The shear modulus and mean nearest-neighbour distance of 8 crystals of space group Pmmm that contain oxygen were calculated with MACE-MPA-0, using MACE, and are given in the table. The mean atomic mass column comes from the formula, not from the calculations.

```
crystal    shear modulus (GPa)  mean nearest-neighbour distance (Å)  mean atomic mass (u)
HfGeO4                      97                                 1.98                 52.52
HfVIrWO8                    70                                 2.01                 61.12
ZrGeO4                      91                                 1.99                 37.98
TiGeO4                     106                                 1.93                 30.75
Nb3WO8                      65                                 2.04                 49.21
HfTi2NbO8                   83                                 2.02                 41.26
Zr2TiNbO8                   84                                 2.06                 37.60
HfIrRu2O8                   69                                 2.01                 58.40
```

Crystals with a larger mean nearest-neighbour distance mostly have a lower shear modulus, with some exceptions. Compare Zr2TiNbO8 and HfIrRu2O8. Zr2TiNbO8 has a larger mean nearest-neighbour distance (2.06 Å vs 2.01 Å), but its shear modulus is higher: 84 GPa vs 69 GPa.